# Nitrogen vacancies: defect formation energy and outward shift of the neighbours

Below are the defect formation energy and outward shift of the neighbours of 6 nitrogen vacancies, each obtained from a PET-OMAD-S calculation in UPET.

```
crystal   crystal structure                                                              defect  defect formation energy (eV)  mean outward shift of neighbours (Å)
ScN                  I4/mmm  N vacancy, −3% biaxial strain in the (001) plane, cell of 31 atoms                           3.9                                 0.071
ZrTi2N3              I4/mmm                 N vacancy (next to 5 Ti and 1 Zr), cell of 29 atoms                           2.9                                 0.082
TaNb3N4               P-6m2                          N vacancy (next to 6 Nb), cell of 31 atoms                           2.3                                -0.025
MoN                  P6_3mc                           N vacancy (site 2 of 2), cell of 31 atoms                           2.2                                -0.011
Y2ScInN4              I-4m2            N vacancy (next to 2 In, 1 Sc and 3 Y), cell of 31 atoms                           2.2                                 0.013
WMo3N4                P-3m1                          N vacancy (next to 6 Mo), cell of 31 atoms                           1.6                                -0.027
```

For the N vacancy in ZrTi2N3 the outward shift of the neighbours is 0.082 Å, the largest outward shift of the neighbours listed. For the N vacancy in WMo3N4 it is -0.027 Å, the smallest outward shift of the neighbours listed. In most cases, the defect formation energy is higher where the outward shift of the neighbours is larger. One case against the trend: for the N vacancy in Y2ScInN4 the outward shift of the neighbours is 0.013 Å and the defect formation energy is 2.2 eV, for the N vacancy in TaNb3N4 the outward shift of the neighbours is -0.025 Å and the defect formation energy is 2.3 eV. The larger outward shift of the neighbours here comes with the lower defect formation energy.